**Maximum atomic spin moments in crystals of three elements**

Here we collect the maximum atomic spin moments of 7 crystals of three elements. The values come from calculations with RPBE, run in SIESTA. The geometries come from an earlier relaxation with LDA. The formula alone gives the mean atomic mass. No calculation is needed for it.

| crystal | structure | max. spin moment of an atom (μB) | mean atomic mass (u) |
|---|---|---|---|
| FeCo2Ni | P4/mmm | 2.537 | 58 |
| Mn2P2O7 | P2_1/c | 4.573 | 26 |
| Co3Au3Sn2 | R3m | 1.635 | 126 |
| Co3Ag3Sn2 | R3m | 1.620 | 92 |
| Co3Cu3Sn2 | R3m | 1.469 | 76 |
| Co3Pd3Sn2 | R3m | 1.758 | 92 |
| Mn3FeNi12 | P4/mmm | 3.174 | 58 |

The smallest maximum atomic spin moment belongs to Co3Cu3Sn2 (1.469 μB). The largest belongs to Mn2P2O7 (4.573 μB). In most cases, a higher mean atomic mass comes with a smaller maximum atomic spin moment. Co3Au3Sn2 and Co3Cu3Sn2 break the pattern. The mean atomic mass is 126 u for Co3Au3Sn2 and 76 u for Co3Cu3Sn2. The maximum atomic spin moment is 1.635 μB for Co3Au3Sn2 and 1.469 μB for Co3Cu3Sn2, so that of Co3Au3Sn2 is larger. In the series Co3Cu3Sn2 1.469 μB, Co3Ag3Sn2 1.620 μB, Co3Au3Sn2 1.635 μB, one element moves down its group. The maximum atomic spin moment increases with each step.